# Results for crystals of space group Fm-3m: elastic constant C12, maximum zone-centre phonon frequency without LO shift, Poisson's ratio and shear modulus

The following table holds calculated values of the elastic constant C12, maximum zone-centre phonon frequency without LO shift, Poisson's ratio and shear modulus for 11 crystals of space group Fm-3m. The calculations were done with PBEsol in the unnamed plane-wave code.

```
crystal    C12 (GPa)  max. phonon at Γ, no LO shift (cm⁻¹)  Poisson's ratio  shear modulus (GPa)
KBaTi2O6        95.3                                   751            0.253                 99.5
KBaTa2O6        94.8                                   817            0.259                115.2
AlRh7          204.3                                   286            0.265                152.6
Ba2ZrRuO6       93.6                                   771            0.269                 97.0
Sr2HfPbO6       78.9                                   806            0.292                 71.6
VMo3           159.2                                   279            0.312                113.4
CaMnF6          14.4                                   648            0.325                 24.8
SrMnF6          11.5                                   636            0.334                 19.9
NiCu7          153.3                                   273            0.335                 65.4
BaMnF6          11.7                                   622            0.346                 15.8
AlPt7          229.6                                   214            0.369                 77.7
```

The maximum zone-centre phonon frequency without LO shift is highest for KBaTa2O6 (817 cm⁻¹) and lowest for AlPt7 (214 cm⁻¹). Where the maximum zone-centre phonon frequency without LO shift is higher, the Poisson's ratio is mostly lower. An exception is seen with CaMnF6 and AlRh7: CaMnF6 has the higher maximum zone-centre phonon frequency without LO shift (648 cm⁻¹ against 286 cm⁻¹), yet its Poisson's ratio (0.325) is higher than that of AlRh7 (0.265). When one element is exchanged for heavier members of the same group, as in CaMnF6 648 cm⁻¹, SrMnF6 636 cm⁻¹, BaMnF6 622 cm⁻¹, the maximum zone-centre phonon frequency without LO shift falls at each step.